### Band gap, mean nearest-neighbour distance and density across crystals that contain lithium

For 11 crystals that contain lithium, I give the band gap, mean nearest-neighbour distance and density below. These are calculated values, obtained with PBE as implemented in CP2K 2026.2. The mean atomic mass needs no calculation. It is fixed by the formula.

```
crystal     structure  band gap (eV)  mean nearest-neighbour distance (Å)  density (g/cm³)  mean atomic mass (u)
LiCl        rock salt            6.2                                 2.58              2.0                    21
Li2CO3           C2/m            4.5                                 1.56              2.2                    12
Li4SiGeO6          Cm            4.0                                 1.77              2.9                    19
NaLi3O2         Pn-3m            3.6                                 2.17              2.0                    13
LiTaO3           R-3c            3.3                                 1.99              7.2                    47
Na5Li3HfO6         R3            3.0                                 2.10              3.7                    27
Li2ScInO4       I-4m2            2.7                                 2.15              4.5                    30
LiNbSe3           R3c            0.4                                 2.51              4.9                    67
LiNbSe3          Imm2            0.0                                 2.59              4.9                    67
Ca2LiMg       Heusler            0.0                                 3.47              1.4                    28
Li2PdI6        I4/mmm            0.0                                 2.98              4.4                    98
```

Of all entries, Ca2LiMg shows the largest mean nearest-neighbour distance, 3.47 Å. At the other end is Li2CO3, with 1.56 Å. Crystals with a larger band gap mostly have a smaller mean nearest-neighbour distance, though not in every case.

LiCl and LiTaO3 do not fit the tendency. With 6.2 eV against 3.3 eV, LiCl has the larger band gap, while its mean nearest-neighbour distance of 2.58 Å is larger than the 1.99 Å of LiTaO3. Likewise, NaLi3O2 and Na5Li3HfO6 do not follow the pattern. The larger band gap belongs to NaLi3O2 (3.6 eV vs. 3.0 eV for Na5Li3HfO6), while the mean nearest-neighbour distance of NaLi3O2, 2.17 Å, is larger than that of Na5Li3HfO6, 2.10 Å. PBE usually gives volumes slightly larger than measured, and so densities slightly too low.